The table below lists the electron affinity and mean nearest-neighbour distance of 19 films that contain oxygen. I calculated all values with r2SCAN in VASP.

```
crystal           crystal structure    film  electron affinity (eV)  mean nearest-neighbour distance (Å)
HfSiO4(010)                    Cmmm  13.1 Å                     5.3                                1.838
SnSiO4(100)                 P-42_1m   4.5 Å                     5.0                                1.684
SiGeO4(001)                    P2_1  21.1 Å                     4.9                                1.646
TaAlO4(110)                  I4_1md   9.2 Å                     4.7                                1.868
Ta2O5(010)                     Pmmn  13.0 Å                     4.4                                1.921
TaNO(001)                      C2/m  12.8 Å                     4.2                                1.936
YVO4(001)                    I4_1/a   5.6 Å                     4.1                                1.805
Mg2As2O7(110)                  C2/m  15.3 Å                     3.8                                1.749
ZnSiO3(11-20)                   R3m   9.4 Å                     3.7                                1.742
MgTi2O5(001)                   Cmcm  10.0 Å                     3.6                                1.845
ScAl2GaO6(10-10)              P-3m1   8.2 Å                     3.4                                1.857
YCrO3(001)                     Pnma   7.8 Å                     3.3                                2.003
Na2SeO4(010)                   Fddd   5.2 Å                     2.7                                1.848
Sr2PdO3(001)                   Immm  12.7 Å                     2.3                                2.188
ZrHfO4(110)                  I4_1/a   5.4 Å                     2.3                                2.057
BaWO4(001)                   I4_1/a  12.5 Å                     2.2                                1.948
YAlO3(11-20)                   R-3c   7.9 Å                     2.1                                1.927
KTlO(010)                      C2/m   7.2 Å                     2.1                                2.391
ScTaO4(001)                    P2_1  15.4 Å                     0.9                                2.000
```

Of all entries, KTlO(010) has the largest mean nearest-neighbour distance, at 2.391 Å, and SiGeO4(001) the smallest, at 1.646 Å. I see a tendency for mean nearest-neighbour distance and electron affinity to move in opposite directions, with some exceptions. Not every pair fits. The electron affinity of TaAlO4(110) is larger than that of ZnSiO3(11-20) (4.7 eV against 3.7 eV), although the mean nearest-neighbour distance of TaAlO4(110) is larger (1.868 Å against 1.742 Å). TaAlO4(110) and Na2SeO4(010) have nearly the same mean nearest-neighbour distance (1.868 Å and 1.848 Å) but clearly different electron affinities (4.7 eV and 2.7 eV).